Films that contain manganese and their work function and maximum atomic spin moment

The table lists work function and maximum atomic spin moment for 8 films that contain manganese. All values were calculated with vdW-DF-C09 in SIESTA 5.4.2. Before these calculations, all structures had been relaxed with PBEsol.

| crystal | crystal structure | film | work function (eV) | max. spin moment of an atom (μB) |
|---|---|---|---|---|
| MnO(001) | rock salt | 13.0 Å | 3.008 | 4.4 |
| MnGaNi2(100) | I4/mmm | 5.6 Å | 4.316 | 3.9 |
| Mn2NiPd(110) | P4/mmm | 4.1 Å | 4.346 | 3.9 |
| BaMn2P2(101) | I4/mmm | 7.2 Å | 3.669 | 2.8 |
| Mn3Sn(0001) | P6_3/mmc | 8.5 Å | 4.382 | 2.8 |
| Mn3Ni3Sn2(0001) | – | 8 Å, Ni at the surface | 4.545 | 2.6 |
| MnB(001) | Pnma | 6.1 Å | 4.786 | 2.3 |
| Mn3Fe3Sn2(0001) | – | 8 Å, Fe at the surface | 4.553 | 2.1 |

MnO(001) and Mn3Fe3Sn2(0001) mark the two ends of the range in maximum atomic spin moment, with 4.4 μB and 2.1 μB. On the whole, work function runs against maximum atomic spin moment: where the maximum atomic spin moment is larger, the work function tends to be smaller.

Compare Mn2NiPd(110) with BaMn2P2(101). Mn2NiPd(110) has the larger maximum atomic spin moment, 3.9 μB against 2.8 μB, and still its work function of 4.346 eV is larger than the 3.669 eV of BaMn2P2(101). For the 3 entries that contain tin, the mean maximum atomic spin moment comes to 2.5 μB, while the rest come to 3.5 μB.